**Table of density and mean nearest-neighbour distance for crystals of space group Cmmm that contain platinum**

This table contains calculated density and mean nearest-neighbour distance for 17 crystals of space group Cmmm that contain platinum. Method: MACE-MPA-0. Code: MACE 0.3.16. The column of mean atomic mass is obtained directly from the composition.

```
crystal     density (g/cm³)  mean nearest-neighbour distance (Å)  mean atomic mass (u)
CoPtRuSi6               6.5                                2.390                    58
Co2Ni5Pt               10.8                                2.499                    76
FeCoPt2                15.2                                2.675                   126
CdPt3O6                10.8                                2.052                    79
MnNi5Pt2               12.2                                2.591                    92
MnFeNiPt               11.6                                2.572                    91
PtRuO4                  8.9                                1.993                    60
MnNi2Pt                11.7                                2.614                    92
Ni5Pt                  11.5                                2.510                    81
CoNiPt2                15.6                                2.656                   127
Al4CoPtRu2              8.8                                2.561                    71
Fe7NiPt8               14.9                                2.686                   126
Fe7Co5Pt2              10.2                                2.482                    77
Fe2NiPt                11.8                                2.623                    91
Al4CoPtIr2             11.5                                2.550                    93
PtIr                   20.8                                2.709                   194
Al4CoPtRh2              8.8                                2.550                    71
```

The mean nearest-neighbour distance ranges from 1.993 Å for PtRuO4 to 2.709 Å for PtIr. The table shows a broad positive relation between mean nearest-neighbour distance and density: a larger mean nearest-neighbour distance usually accompanies a higher density. A deviation: Al4CoPtRu2 has mean nearest-neighbour distance 2.561 Å and density 8.8 g/cm³, while Co2Ni5Pt has mean nearest-neighbour distance 2.499 Å and density 10.8 g/cm³. Although the mean nearest-neighbour distance of Al4CoPtRu2 is larger, its density is lower. Comparison of Al4CoPtRh2 with CdPt3O6 gives a further exception. For mean nearest-neighbour distance, Al4CoPtRh2 gives 2.550 Å and CdPt3O6 gives 2.052 Å, so Al4CoPtRh2 has the larger mean nearest-neighbour distance. For density, Al4CoPtRh2 gives 8.8 g/cm³ and CdPt3O6 gives 10.8 g/cm³, so the density of Al4CoPtRh2 is lower.